### Results for point defects in crystals that contain tin: change in volume per atom and distance to the site's neighbours

Using UPET with PET-MAD-S 1.6, I obtained the change in volume per atom and distance to the site's neighbours of 12 point defects in crystals that contain tin, listed in the table below.

```
crystal     crystal structure                      defect  change in volume (%)  mean distance to neighbours (Å)
Si3Sn5                     Cm                        5% C                −4.891                           2.3011
Sn                   I4_1/amd                    12.5% Al                −4.706                           2.9432
SiGe6Sn5                 P31m   C-doped, cell of 36 atoms                −3.355                           2.2300
SnPb5Se2S4                 Cm  Cu-doped, cell of 36 atoms                −1.171                           2.8139
Nb3Sn                   Pm-3n                    12.5% Zn                −0.989                           2.8957
SiGeSn2                  Pmm2                    6.25% As                −0.887                           2.6304
Si2Ge3Sn                 P3m1   P-doped, cell of 24 atoms                −0.724                           2.5222
SnPb2TeSe2               Immm  Na-doped, cell of 30 atoms                −0.503                           3.1253
Mg2Sn            antifluorite  Al-doped, cell of 24 atoms                −0.479                           2.8308
GeSn                 wurtzite                       25% P                −0.412                           2.6270
SnSiO4                   Cmmm                    12.5% Ga                 1.752                           1.9843
Sn2TeSe                  R-3m                       25% I                 3.293                           3.4293
```

For these crystals, knowing the change in volume per atom says little about the distance to the site's neighbours. The change in volume per atom ranges from −4.891 % for Si3Sn5 with 5% C to 3.293 % for Sn2TeSe with 25% I. The mean change in volume per atom is 0.540 % among the 3 crystals that contain selenium and −1.632 % among the others.